# Volume per atom and maximum zone-centre phonon frequency without LO shift for a set of crystals of four elements

This table summarises the volume per atom and maximum zone-centre phonon frequency without LO shift of 7 crystals of four elements. The values are not measured but were calculated with PET-OMat-S in UPET 0.3.1.

```
crystal             volume per atom (Å³)  max. phonon at Γ, no LO shift (cm⁻¹)
K4ZnSeC (R3m)                      32.41                                657.42
Mg4TeSe2S (Pm)                     27.58                                312.13
In3SbTe5Se (Cm)                    33.26                                178.59
In5Ni3Sn3Sb (Amm2)                 23.01                                203.37
NbFeSn2O6 (Amm2)                   13.91                                690.32
Hg6Te2SeS3 (P3m1)                  30.87                                249.58
GaIn3BN5 (R3m)                     13.22                               1150.33
```

The maximum zone-centre phonon frequency without LO shift ranges from 178.59 cm⁻¹ for In3SbTe5Se to 1150.33 cm⁻¹ for GaIn3BN5. A higher maximum zone-centre phonon frequency without LO shift is, for the most part, accompanied by a smaller volume per atom. K4ZnSeC departs from this trend. Its maximum zone-centre phonon frequency without LO shift is higher than that of In5Ni3Sn3Sb (657.42 cm⁻¹ against 203.37 cm⁻¹), yet its volume per atom is larger (32.41 Å³ against 23.01 Å³). Separating out the 3 crystals that contain tellurium gives a mean maximum zone-centre phonon frequency without LO shift of 246.77 cm⁻¹ for this group and 675.36 cm⁻¹ for the others.